Using PBEsol in FLEUR, we calculated the densities of states near the Fermi level of 9 crystals that contain indium, and the results are listed below. The structures used here had been relaxed beforehand with a different method, r2SCAN. The column for mean atomic mass is taken from the formula of each crystal, not from the calculations.

```
crystal            mean atomic mass (u)  DOS within 0.2 eV of the Fermi level (states/eV per atom)
In2Ni3Ag (P6/mmm)                 85.60                                                       0.80
In2Ru (Fddd)                     110.24                                                       0.13
GaInSbAs (P4mm)                   95.31                                                       0.37
InCuSn2 (P4/mmm)                 103.95                                                       0.43
In3Te2S (P-3m1)                  105.29                                                       0.46
In3NiAg (P3m1)                   102.20                                                       0.26
Zr3AlIn2 (P4/mmm)                 88.38                                                       0.77
In2Ni3Sb (P6/mmm)                 87.91                                                       0.69
TiInNi2 (Heusler)                 70.02                                                       0.88
```

Of all entries, TiInNi2 has the highest density of states near the Fermi level at 0.88 states/eV per atom, and In2Ru has the lowest density of states near the Fermi level at 0.13 states/eV per atom. A higher density of states near the Fermi level mostly comes with a lower mean atomic mass in this table, though not in every case. Counterexample: In3Te2S, density of states near the Fermi level 0.46 states/eV per atom, mean atomic mass 105.29 u, against GaInSbAs, density of states near the Fermi level 0.37 states/eV per atom, mean atomic mass 95.31 u. The density of states near the Fermi level is higher for In3Te2S, the mean atomic mass higher.